I ran PBEsol calculations in VASP for 8 niobium-doped crystals, and the table collects the resulting change in volume per atom, substitution energy, distance to the site's neighbours and gap between filled and empty levels.

| crystal | crystal structure | defect | change in volume (%) | substitution energy (eV) | mean distance to neighbours (Å) | gap between filled and empty levels (eV) |
|---|---|---|---|---|---|---|
| WMoO6 | Cmcm | Nb-doped, cell of 32 atoms | 0.90 | −0.046 | 1.930 | 0.0 |
| VCr2O6 | P4_2/mnm | Nb-doped, cell of 36 atoms | 1.94 | −1.090 | 1.962 | 0.0 |
| BaSr2Ti3O9 | P-3m1 | Nb-doped, cell of 30 atoms | 1.60 | 1.008 | 1.982 | 0.0 |
| Ta2O5 | Cmmm | Nb-doped, cell of 28 atoms | −0.08 | 0.549 | 1.994 | 2.0 |
| YTaO4 | P2/c | Nb-doped, cell of 24 atoms | −0.19 | 0.440 | 2.021 | 3.7 |
| LaYTa2O8 | P2 | Nb-doped, cell of 24 atoms | −0.19 | 0.443 | 2.024 | 3.6 |
| MoN2 | P6_3/mmc | Nb-doped, cell of 24 atoms | 1.00 | −0.345 | 2.108 | 0.0 |
| TaCuS3 | Pnma | Nb-doped, cell of 40 atoms | −0.11 | 0.074 | 2.545 | 0.3 |

Crystals with a larger gap between filled and empty levels mostly turn out to have a smaller change in volume per atom. Nb-doped Ta2O5 and Nb-doped TaCuS3 break the pattern. With 2.0 eV, Nb-doped Ta2O5 has the larger gap between filled and empty levels (against 0.3 eV for Nb-doped TaCuS3), while its change in volume per atom of −0.08 % is larger than the −0.11 % of Nb-doped TaCuS3. Splitting the table in two, I get a mean gap between filled and empty levels of 2.4 eV for the 4 crystals that contain tantalum and of 0.0 eV for the rest.

These are neutral defects, with energies counted for atoms exchanged with the pure elements.